For 11 crystals that contain zirconium, the table gives the band gap, formation energy and density. These are calculated values, obtained with BLYP in SIESTA. Keep in mind that the mean atomic mass is simply worked out from the formula and is not an output of the calculations.

| crystal | band gap (eV) | formation energy (eV/atom) | density (g/cm³) | mean atomic mass (u) |
|---|---|---|---|---|
| ZrV2H4 (I4_1/a) | 0.0 | -0.34 | 5.36 | 28.2 |
| Zr2Rh (I4/mcm) | 0.0 | -0.62 | 7.61 | 95.1 |
| CaZrP2 (R-3m) | 0.0 | -1.39 | 3.60 | 48.3 |
| ZrHfW2C4 (C2/m) | 0.0 | -0.57 | 11.92 | 85.7 |
| MgZrAlIr (F-43m) | 0.8 | -0.71 | 7.96 | 83.7 |
| ZrSnPb2O6 (P4mm) | 1.6 | -2.06 | 7.77 | 72.0 |
| ZrHfPb2O6 (P4mm) | 2.3 | -2.76 | 8.45 | 78.0 |
| ZrTiPb2O6 (R3m) | 2.8 | -2.64 | 7.50 | 64.9 |
| SrZrO3 (I4/mcm) | 3.5 | -3.56 | 5.15 | 45.4 |
| CaZrO3 (I4/mcm) | 3.6 | -3.51 | 4.29 | 35.9 |
| ZrHf3O8 (Amm2) | 4.2 | -3.73 | 8.82 | 62.9 |

If you separate out the 6 crystals that contain oxygen, their mean band gap comes to 3.0 eV. The remaining crystals have a mean of 0.2 eV. There is a general tendency for a higher formation energy to go with a smaller band gap. Do not expect it to hold for every pair. The trend does not hold for MgZrAlIr compared with CaZrP2. Although MgZrAlIr has the higher formation energy, -0.71 eV/atom against -1.39 eV/atom, its band gap of 0.8 eV is larger than the 0.0 eV of CaZrP2.